This brief covers 11 crystals of space group P3m1. Their formation energy, mean nearest-neighbour distance, minimum optical phonon frequency and maximum zone-centre phonon frequency without LO shift were calculated with LDA, run in GPAW 26.7.0.

```json
[
  {"crystal": "InBN2", "formation energy (eV/atom)": -0.1350, "mean nearest-neighbour distance (Å)": 1.6870, "min. optical phonon at Γ (cm⁻¹)": 188, "max. phonon at Γ, no LO shift (cm⁻¹)": 1160},
  {"crystal": "YScAlN3", "formation energy (eV/atom)": -1.8388, "mean nearest-neighbour distance (Å)": 2.1890, "min. optical phonon at Γ (cm⁻¹)": 151, "max. phonon at Γ, no LO shift (cm⁻¹)": 675},
  {"crystal": "Be2BiI", "formation energy (eV/atom)": 0.1497, "mean nearest-neighbour distance (Å)": 2.4401, "min. optical phonon at Γ (cm⁻¹)": 37, "max. phonon at Γ, no LO shift (cm⁻¹)": 502},
  {"crystal": "SiGe7", "formation energy (eV/atom)": 0.0116, "mean nearest-neighbour distance (Å)": 2.4124, "min. optical phonon at Γ (cm⁻¹)": 50, "max. phonon at Γ, no LO shift (cm⁻¹)": 399},
  {"crystal": "MgHgS2", "formation energy (eV/atom)": -0.8943, "mean nearest-neighbour distance (Å)": 2.4524, "min. optical phonon at Γ (cm⁻¹)": 45, "max. phonon at Γ, no LO shift (cm⁻¹)": 340},
  {"crystal": "GaAlSb2", "formation energy (eV/atom)": -0.1386, "mean nearest-neighbour distance (Å)": 2.6254, "min. optical phonon at Γ (cm⁻¹)": 42, "max. phonon at Γ, no LO shift (cm⁻¹)": 317},
  {"crystal": "HfSeS", "formation energy (eV/atom)": -1.5194, "mean nearest-neighbour distance (Å)": 2.5525, "min. optical phonon at Γ (cm⁻¹)": 110, "max. phonon at Γ, no LO shift (cm⁻¹)": 306},
  {"crystal": "Ga2TeSe", "formation energy (eV/atom)": -0.4040, "mean nearest-neighbour distance (Å)": 2.4792, "min. optical phonon at Γ (cm⁻¹)": 21, "max. phonon at Γ, no LO shift (cm⁻¹)": 300},
  {"crystal": "Hg3SeS2", "formation energy (eV/atom)": -0.2574, "mean nearest-neighbour distance (Å)": 2.5367, "min. optical phonon at Γ (cm⁻¹)": 21, "max. phonon at Γ, no LO shift (cm⁻¹)": 281},
  {"crystal": "GaInAs2", "formation energy (eV/atom)": -0.2270, "mean nearest-neighbour distance (Å)": 2.4847, "min. optical phonon at Γ (cm⁻¹)": 45, "max. phonon at Γ, no LO shift (cm⁻¹)": 255},
  {"crystal": "ZnCdTeSe", "formation energy (eV/atom)": -0.4146, "mean nearest-neighbour distance (Å)": 2.5482, "min. optical phonon at Γ (cm⁻¹)": 33, "max. phonon at Γ, no LO shift (cm⁻¹)": 193}
]
```

Where the mean nearest-neighbour distance is larger, the maximum zone-centre phonon frequency without LO shift is mostly lower. Compare GaAlSb2 with GaInAs2: the mean nearest-neighbour distance is 2.6254 Å against 2.4847 Å, so larger for GaAlSb2, while the maximum zone-centre phonon frequency without LO shift of GaAlSb2 is higher, 317 cm⁻¹ against 255 cm⁻¹.